**Calculated density and volume per atom for crystals of three elements**

The table lists density and volume per atom for 9 crystals of three elements, calculated with PET-OMat-S in UPET 0.3.1. The atomic mass column is taken from the formula and was not calculated.

| crystal | density (g/cm³) | volume per atom (Å³) | mean atomic mass (u) |
|---|---|---|---|
| Pb5SeS4 (P-1) | 7.47 | 27.65 | 124.32 |
| Ga3AsP2 (Cmc2_1) | 4.39 | 21.79 | 57.67 |
| YNbMo4 (F-43m) | 8.46 | 18.50 | 94.27 |
| MgTiCu2 (P4/mmm) | 5.47 | 15.13 | 49.82 |
| Ti3VSi4 (Pm) | 4.40 | 14.47 | 38.36 |
| Si6GeC3 (Cm) | 3.19 | 14.43 | 27.72 |
| Hf3Si3N8 (Pm) | 6.39 | 13.59 | 52.27 |
| LaFeO3 (P-3m1) | 5.99 | 13.47 | 48.55 |
| CrAl2B2 (Imm2) | 3.64 | 11.63 | 25.52 |

The volume per atom ranges from 11.63 Å³ for CrAl2B2 to 27.65 Å³ for Pb5SeS4. The volume per atom and the mean atomic mass tend to rise together, with some exceptions. Not every pair follows this. For Ti3VSi4 the volume per atom is 14.47 Å³, for Hf3Si3N8 it is 13.59 Å³, yet the mean atomic mass of Ti3VSi4, at 38.36 u, is lower than the 52.27 u of Hf3Si3N8.